**Crystals of two elements: calculated density and basal-plane product of resistivity and mean free path**

We collect here the density and basal-plane product of resistivity and mean free path of 11 crystals of two elements. Each value was computed with PBEsol using the unnamed code.

\begin{tabular}{lrr}
\hline
crystal & density (g/cm³) & basal-plane product of resistivity and mean free path (×10⁻¹⁶ Ω m²) \\
\hline
InAg (P3m1) & 9.081 & 9.26 \\
TiMo5 (P4/mmm) & 9.533 & 7.97 \\
Ti2Cd (I4/mmm) & 6.541 & 13.85 \\
NbMo5 (P4/mmm) & 10.126 & 6.92 \\
NiW (P4/mmm) & 15.549 & 5.38 \\
CuS (NiAs type) & 5.591 & 10.46 \\
TiGe (P6\_3/mmc) & 4.800 & 76.32 \\
AsTe2 (CdI2 type) & 6.762 & 7.67 \\
Zn3In2 (R-3m) & 7.082 & 9.63 \\
Al3Pd2 (P-3m1) & 6.185 & 12.54 \\
AlRh (NiAs type) & 7.837 & 8.85 \\
\hline
\end{tabular}

At 15.549 g/cm³, the density of NiW is the highest in the set. At 4.800 g/cm³, that of TiGe is the lowest. Where the density is higher, the basal-plane product of resistivity and mean free path is usually smaller. One exception concerns InAg and AsTe2. Of the two, InAg has the higher density, at 9.081 g/cm³ compared with 6.762 g/cm³. Its basal-plane product of resistivity and mean free path of 9.26 ×10⁻¹⁶ Ω m² is nevertheless larger than the 7.67 ×10⁻¹⁶ Ω m² found for AsTe2.